# Point defects in crystals that contain aluminium: calculated defect formation energy, outward shift of the neighbours and maximum shift of a host atom

Listed below are 10 point defects in crystals that contain aluminium together with their defect formation energy, outward shift of the neighbours and maximum shift of a host atom. These quantities were computed at the MACE-MPA-0 level, and MACE was used for all calculations.

```
crystal  crystal structure                                                               defect  defect formation energy (eV)  mean outward shift of neighbours (Å)  max. shift of a host atom (Å)
AlCl3                    –                                  Al vacancy, sheet, cell of 31 atoms                         7.624                                  0.17                            0.9
AlIn3P4              P-43m                                          P vacancy, cell of 31 atoms                         2.245                                 −0.24                            0.4
AlAs                 I-4m2  Al vacancy, −1% biaxial strain in the (001) plane, cell of 31 atoms                         3.290                                 −0.26                            0.3
AlGa5N6                 Cm                           Ga vacancy (site 4 of 5), cell of 35 atoms                         6.194                                  0.19                            0.2
Al3NiPd               P3m1           Al vacancy (next to 6 Al, 3 Ni and 3 Pd), cell of 29 atoms                         2.211                                 −0.04                            0.1
TiAl2                 Cmmm                           Al vacancy (site 1 of 3), cell of 35 atoms                         1.604                                 −0.03                            0.1
TiTaAl4               Imma                                         Ti vacancy, cell of 23 atoms                         1.932                                 −0.02                            0.1
AlPt                 P2_13                                         Al vacancy, cell of 31 atoms                         0.088                                  0.01                            0.1
Al2CoNi             P4/mmm                                         Al vacancy, cell of 31 atoms                         2.745                                 −0.02                            0.1
TaAl10W               P312                    Ta-on-Al antisite (site 2 of 5), cell of 36 atoms                        −0.481                                  0.02                            0.0
```

In most cases, the maximum shift of a host atom is larger where the defect formation energy is higher. This tendency does not hold for the Ga vacancy in AlGa5N6 and the P vacancy in AlIn3P4. Although the Ga vacancy in AlGa5N6 has the higher defect formation energy of the two (6.194 eV against 2.245 eV), its maximum shift of a host atom, 0.2 Å, is smaller than that of the P vacancy in AlIn3P4, 0.4 Å. The largest maximum shift of a host atom in the table is found for the Al vacancy in AlCl3 (0.9 Å), and the smallest for the Ta-on-Al antisite in TaAl10W (0.0 Å).

Neutral defects are assumed throughout, and the pure elements serve as the reservoir with which atoms are exchanged.